This table holds calculated values of the density of states near the Fermi level, mean nearest-neighbour distance and density for 9 crystals that contain ruthenium. The calculations were done in the unnamed code at the r2SCAN+rVV10 level.

```
crystal	structure	DOS within 0.2 eV of the Fermi level (states/eV per atom)	mean nearest-neighbour distance (Å)	density (g/cm³)
Al3NiRu2	P4/mmm	0.529	2.538	7.43
AlRu	CsCl type	0.740	2.577	8.07
HfTaNbRu3	P4mm	0.774	2.717	13.08
Al3NiIrRu	P4mm	0.249	2.528	9.40
Ru4W	I4/m	0.958	2.648	14.04
Al4Ni3Ru	P4/mmm	0.353	2.494	6.62
Al3NiRhRu	P4mm	0.259	2.525	7.49
Al3NiPtRu	P4mm	0.275	2.538	9.25
PtRu3	Cu3Au type	0.955	2.691	15.00
```

The density ranges from 6.62 g/cm³ for Al4Ni3Ru up to 15.00 g/cm³ for PtRu3. There is a general tendency for the mean nearest-neighbour distance to be larger in crystals whose density is higher. Not every pair follows this. Although Al3NiIrRu has a higher density than AlRu (9.40 g/cm³ against 8.07 g/cm³), its mean nearest-neighbour distance is smaller (2.528 Å against 2.577 Å). If we separate out the 6 crystals that contain aluminium, their density averages 8.04 g/cm³. For the rest, the average is 14.04 g/cm³.